## Substitution energy and change in volume per atom of point defects in crystals that contain tin

Here are 11 point defects in crystals that contain tin, each with its substitution energy and change in volume per atom. The numbers come from calculations with r2SCAN+D3(BJ), run in the unnamed plane-wave code.

```
crystal	crystal structure	defect	substitution energy (eV)	change in volume (%)
MgSnO2	Pm	Ga-doped, cell of 24 atoms	3.504	-2.739
WMo2SnTe8	Pm	Sb-doped, cell of 24 atoms	0.727	-1.425
Ge3Sn	Pmn2_1	As-doped, cell of 32 atoms	0.316	-0.703
SnS2	R-3m	Hf-doped, cell of 36 atoms	-3.296	0.042
ZnSnP2	P-4m2	Ge-doped, cell of 32 atoms	1.433	0.653
Si3SnO8	Immm	In-doped, cell of 48 atoms	2.631	0.711
MgSnAsP	I2_12_12_1	In-doped, cell of 40 atoms	1.636	1.078
CdSn2O3	C2/m	F-doped, cell of 36 atoms	0.114	1.194
BeCdSn2As4	I-42m	Li-doped, cell of 40 atoms	0.374	1.199
ZrSnTe4	P-3m1	Bi-doped, cell of 24 atoms	0.454	1.282
TiSnSeS3	P3m1	In-doped, cell of 36 atoms	3.150	1.518
```

Knowing the substitution energy of a crystal here says little about its change in volume per atom. Of all the crystals here, In-doped TiSnSeS3 has the largest change in volume per atom, at 1.518 %. Ga-doped MgSnO2 has the smallest, at −2.739 %. All defects here are neutral. Their energies assume that atoms are exchanged with the pure elements.